Films with (001) faces, calculated surface energy and mean nearest-neighbour distance

The table below holds surface energy and mean nearest-neighbour distance for 17 films with (001) faces. All values were calculated with PET-MAD-S 1.6 using UPET.

```
crystal        crystal structure    film  surface energy (J/m²)  mean nearest-neighbour distance (Å)
MoGe2(001)                  Pnma  17.1 Å                    2.5                                 2.58
Cu5Au(001)                  P2/m  12.8 Å                    1.7                                 2.54
SnTe(001)              rock salt  15.7 Å                    0.2                                 3.06
RuSi(001)                  P2_13  16.6 Å                    2.3                                 2.39
NiSi(001)                  P2_13   8.9 Å                    0.9                                 2.31
CaBr2(001)                  Pnnm   8.6 Å                    0.4                                 2.80
V3Si4As2(001)               C222  12.9 Å                    2.0                                 2.44
Ti2GeO6(001)                  C2  11.9 Å                    1.8                                 1.73
RhRu2(001)                  C2/c   8.5 Å                    2.7                                 2.58
GaCl2(001)                  Pnna   9.5 Å                    0.1                                 2.31
GaHg(001)                  P2_13   8.6 Å                    0.0                                 2.72
TiC(001)               rock salt  12.9 Å                    2.0                                 2.13
GaPt(001)                  P2_13   7.5 Å                    1.2                                 2.54
In(001)                      bcc   7.6 Å                    0.4                                 3.20
MgF2(001)                 rutile   6.0 Å                    1.1                                 1.89
TaW2(001)                   Fmmm   6.7 Å                    3.5                                 2.74
NbW(001)                  P2_1/m  10.6 Å                    2.9                                 2.67
```

The table gives no clear link between surface energy and mean nearest-neighbour distance. Of all entries, In(001) has the largest mean nearest-neighbour distance and Ti2GeO6(001) the smallest (3.20 Å and 1.73 Å).